Calculated maximum shift of a host atom and maximum atomic spin moment of point defects in crystals that contain antimony

Using VASP with PBEsol, the maximum shift of a host atom and maximum atomic spin moment were computed for 10 point defects in crystals that contain antimony. The table below summarises the results.

| crystal | crystal structure | defect | max. shift of a host atom (Å) | max. spin moment of an atom (μB) |
|---|---|---|---|---|
| Al4SbAs2P | Pmm2 | P vacancy, cell of 31 atoms | 0.4 | 0.067 |
| NaMnSb | P4/nmm | Sb-on-Na antisite, cell of 24 atoms | 0.2 | 3.540 |
| TaV2SbO10 | P4 | V vacancy, cell of 27 atoms | 0.7 | 1.081 |
| TaFeSb | half-Heusler | Fe-on-Sb antisite, cell of 24 atoms | 0.1 | 2.573 |
| Li3SbS3 | R-3 | H interstitial, cell of 29 atoms | 0.4 | 0.279 |
| NaSbTeSe | R3m | Sb-on-Na antisite, cell of 28 atoms | 0.2 | 0.001 |
| AlGa5Sb6 | P3m1 | Ga vacancy (site 1 of 5), cell of 35 atoms | 0.4 | 0.092 |
| GaIn2SbP2 | P3m1 | In vacancy (next to 1 P and 3 Sb), cell of 23 atoms | 0.6 | 0.082 |
| CaMn2Sb2 | P-3m1 | Sb vacancy, −2.4% biaxial strain in the (0001) plane, cell of 29 atoms | 0.5 | 3.698 |
| Al4Sb2AsP | R3m | Al-on-Sb antisite (site 2 of 2), cell of 32 atoms | 0.1 | 0.003 |

The maximum atomic spin moment ranged from 0.001 μB for the Sb-on-Na antisite in NaSbTeSe to 3.698 μB for the Sb vacancy in CaMn2Sb2. The maximum shift of a host atom and the maximum atomic spin moment did not appear to be related in any clear way for these crystals. A mean maximum atomic spin moment of 0.051 μB was found for the 3 crystals that contain phosphorus, against 1.609 μB for the rest.